## The volume per atom and shear modulus of crystals that contain phosphorus, calculated

The table gives volume per atom and shear modulus for 14 crystals that contain phosphorus, calculated with PET-OMat-S in UPET 0.3.1.

```
crystal         structure  volume per atom (Å³)  shear modulus (GPa)
B7As2P3N2            Imm2                  10.6                120.5
Mn2CoNiP2          P2_1/m                  11.3                 88.7
Co2P         antifluorite                  11.4                112.4
NiReP               P-62m                  12.1                101.0
ScCo3P2            P6/mmm                  12.5                 87.5
Ta3NbP4              Pmm2                  16.0                123.9
Ga3AsPN              P2_1                  18.0                 55.5
Ca3Ag3AsP2          P-62c                  20.8                 37.9
SnP             rock salt                  21.9                 41.0
Al4InAs2P3            R3m                  23.0                 39.7
AlIn2SbP2            I4mm                  23.7                 27.6
Ga7Sb3P4              R3m                  24.6                 34.2
In6SbAsP2N2          P3m1                  24.6                 22.9
In2CdSnAsP3            Cm                  27.1                 29.7
```

Crystals with a larger volume per atom mostly have a lower shear modulus. Ta3NbP4 and Mn2CoNiP2 are an exception. The volume per atom of Ta3NbP4, 16.0 Å³, exceeds that of Mn2CoNiP2, 11.3 Å³, yet the shear modulus of Ta3NbP4 is higher: 123.9 GPa against 88.7 GPa.